Computed mean nearest-neighbour distance and density of states near the Fermi level for films that contain silicon

Each row of the table belongs to one of 10 films that contain silicon and gives mean nearest-neighbour distance and density of states near the Fermi level, calculated with PBEsol in VASP.

```
crystal,crystal structure,film,mean nearest-neighbour distance (Å),DOS within 0.2 eV of the Fermi level (states/eV per atom)
Ta2Si(101),I4/mcm,3.9 Å,2.576,0.862
GdZnSi(11-20),P-6m2,8.2 Å,2.581,0.823
TiTaSi4(100),C2/m,20.4 Å,2.512,0.532
Ti2MoSi6(001),C222,19.4 Å,2.538,0.516
WSi2(110),I4/mmm,9.1 Å,2.523,0.483
Hf2PtSi3(100),–,"10 Å, Pt at the surface",2.508,0.455
PtIrSi2(010),P2_1/m,7.1 Å,2.345,0.451
CaSi2(10-11),R-3m,12.9 Å,2.580,0.414
NiPt2RuSi4(110),–,"9 Å, Ru at the surface",2.355,0.354
NiSi2(110),fluorite,11.5 Å,2.297,0.262
```

With 2.581 Å, GdZnSi(11-20) has the largest mean nearest-neighbour distance in the table, while NiSi2(110) has the smallest, 2.297 Å. As a rule, a higher density of states near the Fermi level goes with a larger mean nearest-neighbour distance in this table. Compare TiTaSi4(100) with CaSi2(10-11): TiTaSi4(100) has the higher density of states near the Fermi level, 0.532 states/eV per atom against 0.414 states/eV per atom, and still its mean nearest-neighbour distance (2.512 Å) is smaller than that of CaSi2(10-11) (2.580 Å).